# Table of density, Young's modulus, Poisson's ratio and bulk modulus for crystals of space group Pmmm that contain nickel

The table below lists density, Young's modulus, Poisson's ratio and bulk modulus for 11 crystals of space group Pmmm that contain nickel. All values were calculated at the PET-OMat-S level with UPET.

```
crystal,density (g/cm³),Young's modulus (GPa),Poisson's ratio,bulk modulus (GPa)
NiRhRu2,11.5,350.68,0.2716,255.87
AlNi2Cu2IrMo2,10.3,182.07,0.3479,199.53
CoNiPdRu,10.5,225.12,0.3019,189.42
MnFe2Ni5Pt4,13.3,226.18,0.2868,176.78
FeCo2Ni,8.7,187.59,0.3198,173.53
AlCo2Ni,7.4,182.59,0.3199,168.96
TiAlCoNi,6.3,155.70,0.3322,154.65
TiZnNi2,7.5,115.01,0.3719,149.65
MnFeNi2,8.1,156.07,0.2977,128.88
Mn2Al4NiHg,6.9,124.58,0.3229,117.22
NiS3,4.4,112.58,0.3304,110.65
```

The density ranges from 4.4 g/cm³ for NiS3 to 13.3 g/cm³ for MnFe2Ni5Pt4. Crystals with a higher Young's modulus tend to have a higher density as well, though not in every case. A counterexample is AlCo2Ni against MnFeNi2: its Young's modulus is higher (182.59 GPa against 156.07 GPa), but its density of 7.4 g/cm³ is lower than the 8.1 g/cm³ of MnFeNi2.